The 8 crystals of four elements in the table come with their band gaps. These are PBE+U results from the unnamed code. All calculations start from structures relaxed with PBE. The column for mean atomic mass comes from the formula alone.

```json
[
  {"crystal": "K4CrPtF12", "structure": "R-3m", "mean atomic mass (u)": 35, "band gap (eV)": 0.00},
  {"crystal": "HfTiGe2O8", "structure": "Immm", "mean atomic mass (u)": 42, "band gap (eV)": 1.60},
  {"crystal": "K4PtMoF12", "structure": "R-3m", "mean atomic mass (u)": 38, "band gap (eV)": 1.93},
  {"crystal": "K4MnPtF12", "structure": "R-3m", "mean atomic mass (u)": 35, "band gap (eV)": 1.99},
  {"crystal": "Ba2CaMoO6", "structure": "I4/m", "mean atomic mass (u)": 51, "band gap (eV)": 2.26},
  {"crystal": "Zr2HfTiO8", "structure": "Pm", "mean atomic mass (u)": 45, "band gap (eV)": 2.70},
  {"crystal": "Ba2CaWO6", "structure": "I4/m", "mean atomic mass (u)": 59, "band gap (eV)": 2.91},
  {"crystal": "Ba2CaTeO6", "structure": "I4/m", "mean atomic mass (u)": 54, "band gap (eV)": 3.11}
]
```

- Crystals with a larger band gap mostly have a higher mean atomic mass as well.
- The tendency does not hold for K4MnPtF12 compared with HfTiGe2O8. K4MnPtF12 has the larger band gap, 1.99 eV against 1.60 eV. Its mean atomic mass of 35 u is still lower than the 42 u of HfTiGe2O8.
- Of all entries, Ba2CaTeO6 has the largest band gap, 3.11 eV. K4CrPtF12 has the smallest one, 0.00 eV.
- The mean band gap is 1.31 eV for the 3 crystals that contain potassium. It is 2.52 eV for all other entries.